Consider the following 13 crystals that contain titanium. Their formation energy, elastic constant C44 and longitudinal speed of sound were calculated using the unnamed plane-wave code at the r2SCAN level, and the results are given in the table.

<table>
<tr><th>crystal</th><th>formation energy (eV/atom)</th><th>C44 (GPa)</th><th>longitudinal speed of sound (km/s)</th></tr>
<tr><td>TiW2 (I4/mmm)</td><td>−0.034</td><td>30</td><td>4.45</td></tr>
<tr><td>TiNbB (P3m1)</td><td>−0.291</td><td>46</td><td>6.34</td></tr>
<tr><td>TiNb2GeC4 (P3m1)</td><td>−0.009</td><td>64</td><td>6.95</td></tr>
<tr><td>Ti3Ru2 (I4/mmm)</td><td>−0.700</td><td>90</td><td>6.56</td></tr>
<tr><td>Ti3CdC (Pm-3m)</td><td>−0.550</td><td>98</td><td>7.14</td></tr>
<tr><td>TiCo6Mo (P-6m2)</td><td>0.012</td><td>123</td><td>6.98</td></tr>
<tr><td>BaTiO3 (cubic perovskite)</td><td>−3.404</td><td>133</td><td>7.47</td></tr>
<tr><td>ZrHf2TiN4 (I-4m2)</td><td>−1.890</td><td>139</td><td>7.03</td></tr>
<tr><td>TiPt3 (Cu3Au type)</td><td>−0.922</td><td>147</td><td>4.89</td></tr>
<tr><td>ZrTiC2 (I4_1/amd)</td><td>−0.968</td><td>164</td><td>8.98</td></tr>
<tr><td>TiNbC2 (I4_1/amd)</td><td>−0.910</td><td>200</td><td>9.55</td></tr>
<tr><td>TiWC2 (P4/mmm)</td><td>−0.547</td><td>201</td><td>7.86</td></tr>
<tr><td>TiMoN2 (P6_3/mmc)</td><td>−1.077</td><td>225</td><td>9.15</td></tr>
</table>

As a general tendency, where the longitudinal speed of sound is higher, the elastic constant C44 is higher too. Compare Ti3CdC with TiPt3. The longitudinal speed of sound of Ti3CdC is higher (7.14 km/s against 4.89 km/s), while its elastic constant C44 is lower (98 GPa against 147 GPa). The 5 crystals that contain carbon have a mean longitudinal speed of sound of 8.10 km/s, while the others average 6.61 km/s.